Net spin moment per atom and density of states near the Fermi level for a set of sheets that contain vanadium

Here you will find 18 sheets that contain vanadium, each with its net spin moment per atom and density of states near the Fermi level. None of these values are measured. They come from LDA calculations run in SIESTA 5.4.2. The structures used here are not relaxed with the same method. They were relaxed earlier with PBE+D3(BJ).

\begin{tabular}{lrrr}
\hline
crystal & form & net moment per atom (μB) & DOS within 0.2 eV of the Fermi level (states/eV per atom) \\
\hline
VPBr & 3 layers & 0.08 & 0.97 \\
VMn2SbTe5 & single layer & 1.27 & 0.70 \\
Hf2VSe6 & single layer & 0.13 & 0.53 \\
HfVSe4 & 2 layers & 0.18 & 0.51 \\
Hf2VSe2S4 & 2 layers & 0.12 & 0.49 \\
VSnSe2S2 & single layer & 0.12 & 0.48 \\
NbVS4 & 2 layers & 0.12 & 0.86 \\
TiVS4 & single layer & 0.04 & 0.59 \\
VPt3Se8 & 2 layers & 0.12 & 0.34 \\
VSnS4 & single layer & 0.11 & 0.47 \\
Zr2HfVSe8 & 2 layers & 0.09 & 0.43 \\
VSnSe4 & single layer & 0.13 & 0.49 \\
ZrHfVSe6 & single layer & 0.19 & 0.69 \\
VSe2 & 2 layers & 0.00 & 0.79 \\
VBrO & single layer & 0.67 & 0.86 \\
HfVS4 & 2 layers & 0.16 & 0.53 \\
Ta3VSe8 & single layer & 0.05 & 0.45 \\
HfVTe4 & single layer & 0.24 & 0.59 \\
\hline
\end{tabular}

The highest density of states near the Fermi level here is that of VPBr, 0.97 states/eV per atom, and the lowest is that of VPt3Se8, 0.34 states/eV per atom. Knowing the density of states near the Fermi level of a crystal in this table tells you little about its net spin moment per atom.